This table lists the outward shift of the neighbours, defect formation energy and maximum gap near the Fermi level of 13 oxygen vacancies, which I calculated with PBE in the unnamed code.

```
crystal,crystal structure,defect,mean outward shift of neighbours (Å),defect formation energy (eV),max. gap near the Fermi level (eV)
Al5HO8,P6_3mc,"O vacancy (site 2 of 4), cell of 27 atoms",-0.03,6.5,2.76
Li2TaNbO6,R3,"O vacancy (site 2 of 2), cell of 39 atoms",0.06,6.1,3.00
ScAlGa6O12,P1,"O vacancy (site 11 of 12), cell of 39 atoms",-0.05,4.3,1.91
SiGeO4,Cmmm,"O vacancy (next to 2 Ge and 1 Si), cell of 47 atoms",-0.01,4.2,2.75
HfCdO3,Cm,"O vacancy (site 3 of 6), cell of 29 atoms",0.04,4.1,1.12
SiGe3O8,P2/m,"O vacancy (site 4 of 4), cell of 47 atoms",0.00,4.1,2.04
Ga3InO6,Cm,"O vacancy (site 2 of 6), cell of 29 atoms",-0.19,3.9,1.95
Na2CoSnO4,C2/m,"O vacancy (next to 2 Co, 3 Na and 1 Sn), cell of 31 atoms",0.03,3.8,0.41
Zn5CdO6,P3m1,"O vacancy (site 6 of 6), cell of 35 atoms",-0.17,3.8,0.29
MgZn4O5,R3m,"O vacancy (site 4 of 5), cell of 29 atoms",-0.18,3.7,1.19
TiSn3O8,C222,"O vacancy (site 2 of 3), cell of 35 atoms",-0.14,3.7,1.84
Sr2ScVO6,I4/m,"O vacancy (6-fold site), cell of 29 atoms",0.20,3.6,1.43
Zn6CdO7,C2/m,"O vacancy (site 2 of 4), cell of 41 atoms",-0.06,3.3,0.86
```

As a rule, the defect formation energy is higher where the maximum gap near the Fermi level is larger, though not in every case. The O vacancy in Sr2ScVO6 has a larger maximum gap near the Fermi level than the O vacancy in Na2CoSnO4 (1.43 eV against 0.41 eV), yet its defect formation energy is lower (3.6 eV against 3.8 eV). In this table the O vacancy in Li2TaNbO6 reaches the largest maximum gap near the Fermi level, 3.00 eV, while the O vacancy in Zn5CdO6 has the smallest maximum gap near the Fermi level, 0.29 eV. All defects I list are neutral. Their energies assume that atoms are exchanged with the pure elements.